### Table of density of states near the Fermi level and volume per atom for a set of crystals of three elements

Calculations with r2SCAN in the unnamed code have now been completed for 10 crystals of three elements, and the table presents the resulting density of states near the Fermi level and volume per atom. The mean atomic mass listed in the table is not a result of the calculations but follows directly from the chemical formula.

```json
[
  {"crystal": "Mo2Si3Ge", "structure": "Amm2", "DOS within 0.2 eV of the Fermi level (states/eV per atom)": 0.1, "mean atomic mass (u)": 58, "volume per atom (Å³)": 13.8},
  {"crystal": "Ti3Al2Mo", "structure": "P-3m1", "DOS within 0.2 eV of the Fermi level (states/eV per atom)": 0.4, "mean atomic mass (u)": 49, "volume per atom (Å³)": 15.9},
  {"crystal": "KWO3", "structure": "cubic perovskite", "DOS within 0.2 eV of the Fermi level (states/eV per atom)": 0.2, "mean atomic mass (u)": 54, "volume per atom (Å³)": 12.1},
  {"crystal": "Nb4As3P", "structure": "Cm", "DOS within 0.2 eV of the Fermi level (states/eV per atom)": 0.1, "mean atomic mass (u)": 78, "volume per atom (Å³)": 17.2},
  {"crystal": "InAg6Sn", "structure": "P-6m2", "DOS within 0.2 eV of the Fermi level (states/eV per atom)": 0.3, "mean atomic mass (u)": 110, "volume per atom (Å³)": 18.6},
  {"crystal": "SrGa2Pt3", "structure": "P6/mmm", "DOS within 0.2 eV of the Fermi level (states/eV per atom)": 0.2, "mean atomic mass (u)": 135, "volume per atom (Å³)": 18.4},
  {"crystal": "Sc2GeSe", "structure": "R-3m", "DOS within 0.2 eV of the Fermi level (states/eV per atom)": 0.2, "mean atomic mass (u)": 60, "volume per atom (Å³)": 20.9},
  {"crystal": "LiVS2", "structure": "P-3m1", "DOS within 0.2 eV of the Fermi level (states/eV per atom)": 0.3, "mean atomic mass (u)": 31, "volume per atom (Å³)": 15.9},
  {"crystal": "TiNbB2", "structure": "Amm2", "DOS within 0.2 eV of the Fermi level (states/eV per atom)": 0.4, "mean atomic mass (u)": 41, "volume per atom (Å³)": 11.0},
  {"crystal": "Co2PtSi6", "structure": "P-3m1", "DOS within 0.2 eV of the Fermi level (states/eV per atom)": 0.2, "mean atomic mass (u)": 53, "volume per atom (Å³)": 13.6}
]
```

The values of volume per atom are bounded by those of Sc2GeSe and TiNbB2, at 20.9 Å³ and 11.0 Å³ respectively. In general, the larger the volume per atom, the higher the mean atomic mass, with some exceptions. One departure from the trend concerns LiVS2 and KWO3. With a volume per atom of 15.9 Å³, LiVS2 lies above KWO3 at 12.1 Å³, but its mean atomic mass, 31 u, is lower than that of KWO3, 54 u. The tendency is not followed by Sc2GeSe and SrGa2Pt3 either. For Sc2GeSe the volume per atom is 20.9 Å³ and for SrGa2Pt3 it is 18.4 Å³, so that Sc2GeSe has the larger volume per atom. Its mean atomic mass, however, is lower: 60 u for Sc2GeSe against 135 u for SrGa2Pt3.